Results for platinum vacancies: outward shift of the neighbours, maximum shift of a host atom and defect formation energy

So far I have finished 8 platinum vacancies. The table shows their outward shift of the neighbours, maximum shift of a host atom and defect formation energy, all calculated with PBE in VASP.

| crystal | crystal structure | defect | mean outward shift of neighbours (Å) | max. shift of a host atom (Å) | defect formation energy (eV) |
|---|---|---|---|---|---|
| Pt2Ru | Immm | Pt vacancy, cell of 26 atoms | -0.1 | 0.12 | 1.4 |
| NiPt3Si4 | I4mm | Pt vacancy (6-fold site), cell of 31 atoms | -0.1 | 0.20 | 2.1 |
| CuPt7 | Fm-3m | Pt vacancy (next to 2 Cu and 10 Pt), cell of 31 atoms | -0.1 | 0.09 | 1.2 |
| Pd2Pt | I4/mmm | Pt vacancy, cell of 26 atoms | 0.0 | 0.07 | 1.2 |
| Pd3Pt | Cu3Au type | Pt vacancy, cell of 31 atoms | 0.0 | 0.04 | 1.3 |
| CaPt2 | cubic Laves | Pt vacancy, cell of 23 atoms | 0.0 | 0.04 | 0.8 |
| BaPt2S3 | P4_12_12 | Pt vacancy, cell of 23 atoms | 0.1 | 0.41 | 2.4 |
| PdPtTe2Se2 | Pm | Pt vacancy, cell of 23 atoms | 0.1 | 0.48 | 1.8 |

Of the crystals in the table, the Pt vacancy in BaPt2S3 has the highest defect formation energy (2.4 eV) and the Pt vacancy in CaPt2 the lowest defect formation energy (0.8 eV). As far as I can see, the defect formation energy tends to follow the maximum shift of a host atom: where the maximum shift of a host atom is larger, the defect formation energy is usually higher too. The trend fails for the Pt vacancy in CuPt7 and the Pt vacancy in Pd3Pt. The Pt vacancy in CuPt7 leads in maximum shift of a host atom, 0.09 Å to 0.04 Å, and yet its defect formation energy of 1.2 eV is lower than the 1.3 eV of the Pt vacancy in Pd3Pt.

Each defect here is neutral, and its energy assumes that atoms are exchanged with the pure elements.